**Substitution energy and distance to the site's neighbours of point defects in crystals that contain antimony: calculated values**

In the table that follows, 14 point defects in crystals that contain antimony are listed together with their substitution energy and distance to the site's neighbours. These values were not measured but calculated, with r2SCAN in VASP.

| crystal | crystal structure | defect | substitution energy (eV) | mean distance to neighbours (Å) |
|---|---|---|---|---|
| Cu3SbSe4 | I-42m | Mo-doped, cell of 32 atoms | −0.17 | 2.39 |
| AlGa3Sb4 | P3m1 | As-doped, cell of 32 atoms | −0.21 | 2.53 |
| AlGa3In2Sb6 | P3m1 | S-doped, cell of 36 atoms | −0.01 | 2.58 |
| InSb | zinc blende | Al-doped, cell of 32 atoms | 0.01 | 2.70 |
| OsSb2 | Pnnm | Ta-doped, cell of 24 atoms | 1.09 | 2.76 |
| BiSbS3 | – | Sn-doped, sheet, cell of 20 atoms | 0.37 | 2.76 |
| In2SbAs | R3m | Sn-doped, cell of 28 atoms | 1.00 | 2.77 |
| PtSb2 | Pa-3 | Au-doped, cell of 24 atoms | 1.52 | 2.77 |
| AlIn4Sb4As | R3m | Hg-doped, cell of 30 atoms | 1.01 | 2.78 |
| CsRbSb2O6 | Fm-3m | Tl-doped, cell of 40 atoms | 1.77 | 2.83 |
| SrMg2Sb2 | P-3m1 | Ag-doped, cell of 30 atoms | 1.61 | 2.89 |
| TiSb2 | I4/mcm | Mo-doped, cell of 24 atoms | 1.61 | 2.90 |
| In3Sb2P | P3m1 | Pb-doped, cell of 24 atoms | 1.06 | 2.92 |
| Bi3SbTe6 | – | Sn-doped, sheet, cell of 20 atoms | 0.39 | 3.10 |

The substitution energy ranged from −0.21 eV for As-doped AlGa3Sb4 to 1.77 eV for Tl-doped CsRbSb2O6. Crystals with a larger distance to the site's neighbours tended to have a higher substitution energy as well. This did not hold for Sn-doped Bi3SbTe6 and Au-doped PtSb2. The distance to the site's neighbours of Sn-doped Bi3SbTe6 was larger (3.10 Å against 2.77 Å), while its substitution energy was lower (0.39 eV against 1.52 eV). For Sn-doped BiSbS3 and Au-doped PtSb2, the distance to the site's neighbours was almost the same (2.76 Å and 2.77 Å), while the substitution energy was not (0.37 eV and 1.52 eV). Crystals that contain aluminium, of which there were 3, had a mean substitution energy of 0.26 eV, compared with 0.93 eV for all others.